Exercise on crystals of three elements: elastic constant C11, elastic constant C12, elastic constant C33 and volume per atom

The table below lists the elastic constant C11, elastic constant C12, elastic constant C33 and volume per atom of 11 crystals of three elements, all calculated with PBE+D3(BJ) in the unnamed plane-wave code.

```
crystal  structure  C11 (GPa)  C12 (GPa)  C33 (GPa)  volume per atom (Å³)
CaPb3I8      P-3m1       28.2        8.7       17.9                  41.3
Hg2AsBr        R3m       47.3       45.4       39.2                  31.8
Bi2TeSe       P3m1       82.1       22.6       50.5                  31.3
In2SeS        P3m1       68.0       23.4       34.9                  27.9
NaInBr4       P3m1       36.5       18.2       40.1                  27.6
Sc2SeS2      P-3m1       52.6       29.1       39.9                  27.0
GeSeS        P-3m1      122.3       48.5       33.5                  20.8
TiTaSe4      P-6m2      151.3       47.9       63.1                  20.6
MoTeS          R3m      179.9       42.2       68.3                  20.4
TaMoSe4      P-6m2      173.4       52.9       48.5                  20.3
VSnS4        P-3m1      133.5       37.4       37.2                  19.7
```

No crystal in the table exceeds CaPb3I8 in volume per atom (41.3 Å³), and none falls below VSnS4 (19.7 Å³). Compare the volume per atom with the elastic constant C11: where the first is larger, the second is usually lower. A counterexample is found in Bi2TeSe and NaInBr4: 31.3 Å³ against 27.6 Å³ in volume per atom, so Bi2TeSe has the larger volume per atom, but 82.1 GPa against 36.5 GPa in elastic constant C11, so its elastic constant C11 is higher.